# Crystals that contain oxygen, calculated minimum direct gap and volume per atom

This table holds calculated minimum direct gap and volume per atom for 8 crystals that contain oxygen. The method is AM05, and the program is Quantum ESPRESSO 7.5.

| crystal | minimum direct gap (eV) | volume per atom (Å³) |
|---|---|---|
| HfGeO4 (P-4m2) | 1.250 | 10.429 |
| AgNbO3 (P4mm) | 1.671 | 12.510 |
| K2TaNbO6 (P4/mmm) | 1.968 | 12.688 |
| Sc2SeO2 (I4/mmm) | 2.013 | 14.507 |
| BaTiO3 (R3m) | 2.850 | 12.953 |
| Li2TaNbO6 (R-3) | 2.980 | 10.663 |
| ScTaO4 (I-4m2) | 2.992 | 13.161 |
| YTaO4 (I-4m2) | 3.047 | 14.664 |

The largest minimum direct gap belongs to YTaO4 (3.047 eV), the smallest to HfGeO4 (1.250 eV). A larger minimum direct gap tends to go with a larger volume per atom. Against this tendency, the minimum direct gap of Li2TaNbO6 exceeds that of K2TaNbO6 (2.980 eV against 1.968 eV), while its volume per atom is smaller: 10.663 Å³ against 12.688 Å³. For the 4 crystals that contain tantalum, the mean minimum direct gap comes to 2.747 eV. The remaining crystals give 1.946 eV. For Li2TaNbO6 and ScTaO4, minimum direct gap is nearly equal (2.980 eV against 2.992 eV), while volume per atom differs clearly (10.663 Å³ against 13.161 Å³).